Ionisation energy, electron affinity and minimum direct gap of films that contain oxygen

The table below lists the ionisation energy, electron affinity and minimum direct gap of 11 films that contain oxygen, all calculated with HSE06 in VASP.

| crystal | crystal structure | film | ionisation energy (eV) | electron affinity (eV) | minimum direct gap (eV) |
|---|---|---|---|---|---|
| ScHfTaO6(100) | P4_2nm | 9.6 Å | 8.9 | 3.578 | 5.29 |
| TiO2(101) | I4_1/amd | 7.0 Å | 8.7 | 4.260 | 4.92 |
| ZnMoO4(110) | P2/c | 3.6 Å | 8.7 | 3.833 | 4.90 |
| HfO2(100) | P2_1/c | 10.0 Å | 8.3 | 3.080 | 5.27 |
| NbAlO4(010) | P2_12_12 | 9.9 Å | 7.6 | 3.677 | 3.97 |
| Ga2O3(100) | Pbcn | 3.7 Å | 7.6 | 4.074 | 3.61 |
| CaSnO3(11-20) | R-3 | 11.0 Å | 7.3 | 3.325 | 3.97 |
| CaWO4(101) | I4_1/a | 14.2 Å | 7.3 | 1.377 | 5.91 |
| ZrGeO4(101) | I4_1/a | 13.3 Å | 7.2 | 1.934 | 5.33 |
| GaBiO3(001) | Pcca | 9.9 Å | 5.2 | 2.248 | 2.92 |
| SrZnO2(010) | Pnma | 8.3 Å | 5.0 | 2.061 | 2.94 |

In most cases, a larger electron affinity goes together with a higher ionisation energy. An exception is Ga2O3(100): its electron affinity (4.074 eV) is larger than that of ScHfTaO6(100) (3.578 eV), yet its ionisation energy, 7.6 eV, is lower than that of ScHfTaO6(100) (8.9 eV). Among these crystals, ScHfTaO6(100) has the highest ionisation energy, 8.9 eV, and SrZnO2(010) the lowest ionisation energy, 5.0 eV.